# On the volume per atom, band gap and density of crystals that contain lead

What follows is a table of 15 crystals that contain lead together with their volume per atom, band gap and density. The values are not measured but calculated, using PBEsol as implemented in VASP. The column of mean atomic masses is derived from the formulae and does not depend on the calculations.

```
crystal            mean atomic mass (u)  volume per atom (Å³)  band gap (eV)  density (g/cm³)
CsPb2Br5 (I4/mcm)                   118                 33.46            3.0             5.87
Sr2PbSe3 (Cmmm)                     103                 33.03            1.8             5.19
PbC2 (I4/mmm)                        77                 18.21            1.7             7.03
PbO (P4/nmm)                        112                 20.05            1.2             9.24
AgPbSeF (P4/nmm)                    103                 19.55            1.2             8.77
ZrPbI6 (C2)                         132                 42.84            1.2             5.13
PbS (Cmcm)                          120                 25.18            1.1             7.89
PbTe (I4/mmm)                       167                 33.60            0.6             8.27
PbO (rock salt)                     112                 17.35            0.5            10.68
PbO (zinc blende)                   112                 21.62            0.3             8.57
PbSe (CsCl type)                    143                 25.42            0.0             9.35
PbO2 (I4_1/amd)                      80                 16.15            0.0             8.20
Sn2PbSb4 (P1)                       133                 30.09            0.0             7.34
PbO2 (fluorite)                      80                 12.64            0.0            10.47
PbTeI6 (Cm)                         137                 37.55            0.0             6.06
```

Of the crystals listed, ZrPbI6 has the largest volume per atom, 42.84 Å³, and PbO2 (fluorite) the smallest, at 12.64 Å³. The mean atomic mass and the volume per atom tend to go together: where the mean atomic mass is higher, the volume per atom is mostly larger as well. Compare PbS and Sr2PbSe3. Although the mean atomic mass of PbS is higher (120 u against 103 u), its volume per atom (25.18 Å³) is smaller than the 33.03 Å³ of Sr2PbSe3. PbSe and CsPb2Br5 form another such case. The mean atomic mass of PbSe (143 u) is higher than that of CsPb2Br5 (118 u), and still the volume per atom of PbSe is smaller, at 25.42 Å³ compared with 33.46 Å³. Grouping the crystals shows a mean volume per atom of 17.56 Å³ for the 5 that contain oxygen, set against 29.89 Å³ for all the others.